### Mean nearest-neighbour distance, density and formation energy: values for crystals of space group P4/mmm

Listed here are 13 crystals of space group P4/mmm with their mean nearest-neighbour distance, density and formation energy. The values were calculated with SCAN, using VASP 6.6.1. The mean atomic mass is not a calculated result but follows directly from the formula.

```
crystal     mean nearest-neighbour distance (Å)  mean atomic mass (u)  density (g/cm³)  formation energy (eV/atom)
Ba2ZrSnO6                                2.2433                 58.06              6.7                       -3.11
IrRuSi2                                  2.5319                 87.36             11.6                       -0.52
TlAuBi2                                  3.3550                204.83             12.6                        0.20
Na2Li4HgPb                               2.9682                 60.19              4.9                       -0.33
NbAl5Ni4                                 2.5019                 46.26              6.1                       -0.72
TiNbCN                                   2.1768                 41.70              6.7                       -1.26
BaTi2SnO6                                2.1293                 44.78              6.0                       -2.95
TiAl                                     2.8144                 37.42              3.9                       -0.45
RuSi2                                    2.3665                 52.41              6.2                       -0.46
ScInN2                                   2.2843                 46.95              6.5                       -1.01
Pb2SeS                                   3.0253                131.36              7.9                       -0.61
SrAuO2                                   2.2551                 79.15              8.7                       -1.66
CaZr2PbO6                                2.2254                 52.57              6.2                       -3.10
```

- There is a general tendency for the formation energy to be higher in crystals with a larger mean nearest-neighbour distance.
- Compared with TiNbCN, Ba2ZrSnO6 has the larger mean nearest-neighbour distance (2.2433 Å against 2.1768 Å) and yet the lower formation energy (-3.11 eV/atom against -1.26 eV/atom).
- Of the crystals listed, TlAuBi2 has the largest mean nearest-neighbour distance, at 3.3550 Å, and BaTi2SnO6 the smallest, at 2.1293 Å.
- With a mean nearest-neighbour distance of 2.2433 Å, Ba2ZrSnO6 nearly matches SrAuO2 (2.2551 Å). Its formation energy of -3.11 eV/atom, however, is clearly different from the -1.66 eV/atom of SrAuO2.